## Calculated density and maximum zone-centre phonon frequency without LO shift for crystals of four elements

The table below gives the density and maximum zone-centre phonon frequency without LO shift for 10 crystals of four elements. All numbers come from MACE-MPA-0 calculations run in MACE.

| crystal | density (g/cm³) | max. phonon at Γ, no LO shift (cm⁻¹) |
|---|---|---|
| TaVWC3 (Imm2) | 12.167 | 631.1 |
| ZrAlWC (P6_3mc) | 8.761 | 469.6 |
| HfSiSnC (P3m1) | 7.723 | 713.0 |
| Nb3SnPb2O9 (P4/mmm) | 7.589 | 468.1 |
| LaZnNiSi (Cmmm) | 6.325 | 310.7 |
| Sr2RuSnO6 (Fm-3m) | 6.112 | 765.9 |
| AgSbSO (P3m1) | 5.854 | 730.2 |
| Zn2GaPN4 (I-4) | 5.469 | 829.9 |
| Ti2NbMoO8 (C222) | 4.397 | 778.0 |
| MgMnGe2N4 (Cm) | 4.299 | 825.6 |

TaVWC3 has a density of 12.167 g/cm³. This is the highest density in the table. MgMnGe2N4 has the lowest density, at 4.299 g/cm³. When the maximum zone-centre phonon frequency without LO shift is higher, the density is usually lower. Comparing TaVWC3 and LaZnNiSi shows an exception. The maximum zone-centre phonon frequency without LO shift is higher for TaVWC3 (631.1 cm⁻¹) than for LaZnNiSi (310.7 cm⁻¹). The density, however, is higher for TaVWC3 (12.167 g/cm³) than for LaZnNiSi (6.325 g/cm³). The 3 crystals that contain carbon have a mean density of 9.550 g/cm³. The other crystals have a mean density of 5.721 g/cm³.